Here we summarize MACE-MPA-0 calculations in MACE of the Young's modulus, density, mean nearest-neighbour distance and Poisson's ratio for 12 crystals that contain iridium.

```json
[
  {"crystal": "Ir3O8 (Cmmm)", "Young's modulus (GPa)": 252.8, "density (g/cm³)": 9.3, "mean nearest-neighbour distance (Å)": 1.9238, "Poisson's ratio": 0.326},
  {"crystal": "NaSr6LiIr2O12 (R32)", "Young's modulus (GPa)": 117.0, "density (g/cm³)": 6.0, "mean nearest-neighbour distance (Å)": 2.1794, "Poisson's ratio": 0.293},
  {"crystal": "ZnIrAs2 (R3m)", "Young's modulus (GPa)": 21.0, "density (g/cm³)": 7.6, "mean nearest-neighbour distance (Å)": 2.3983, "Poisson's ratio": 0.436},
  {"crystal": "Pt5IrSiGe2 (Pm)", "Young's modulus (GPa)": 85.6, "density (g/cm³)": 16.1, "mean nearest-neighbour distance (Å)": 2.4583, "Poisson's ratio": 0.417},
  {"crystal": "NiCu2Ir (P3m1)", "Young's modulus (GPa)": 193.1, "density (g/cm³)": 12.5, "mean nearest-neighbour distance (Å)": 2.5424, "Poisson's ratio": 0.335},
  {"crystal": "NiCu2Ir (Pmm2)", "Young's modulus (GPa)": 175.1, "density (g/cm³)": 12.6, "mean nearest-neighbour distance (Å)": 2.5632, "Poisson's ratio": 0.331},
  {"crystal": "MnCoIrGe (F-43m)", "Young's modulus (GPa)": 132.7, "density (g/cm³)": 11.9, "mean nearest-neighbour distance (Å)": 2.5790, "Poisson's ratio": 0.400},
  {"crystal": "CoCuAgIr (P3m1)", "Young's modulus (GPa)": 151.6, "density (g/cm³)": 12.5, "mean nearest-neighbour distance (Å)": 2.5848, "Poisson's ratio": 0.333},
  {"crystal": "NbCo2Ir (P4/mmm)", "Young's modulus (GPa)": 327.8, "density (g/cm³)": 12.7, "mean nearest-neighbour distance (Å)": 2.6457, "Poisson's ratio": 0.305},
  {"crystal": "IrRu7 (P-6m2)", "Young's modulus (GPa)": 534.2, "density (g/cm³)": 13.4, "mean nearest-neighbour distance (Å)": 2.6577, "Poisson's ratio": 0.255},
  {"crystal": "CoIrRuW (Pmmm)", "Young's modulus (GPa)": 466.4, "density (g/cm³)": 16.3, "mean nearest-neighbour distance (Å)": 2.6634, "Poisson's ratio": 0.258},
  {"crystal": "ThCdIr (P-62m)", "Young's modulus (GPa)": 80.2, "density (g/cm³)": 13.2, "mean nearest-neighbour distance (Å)": 2.9035, "Poisson's ratio": 0.384}
]
```

In this table, ZnIrAs2 has the highest Poisson's ratio, at 0.436, and IrRu7 the lowest, at 0.255. As a rule, the Poisson's ratio is lower where the Young's modulus is higher, with some exceptions. One exception is NiCu2Ir (P3m1), with a Young's modulus of 193.1 GPa and a Poisson's ratio of 0.335, compared with NaSr6LiIr2O12, with a Young's modulus of 117.0 GPa and a Poisson's ratio of 0.293. Its Young's modulus is higher, but its Poisson's ratio is higher.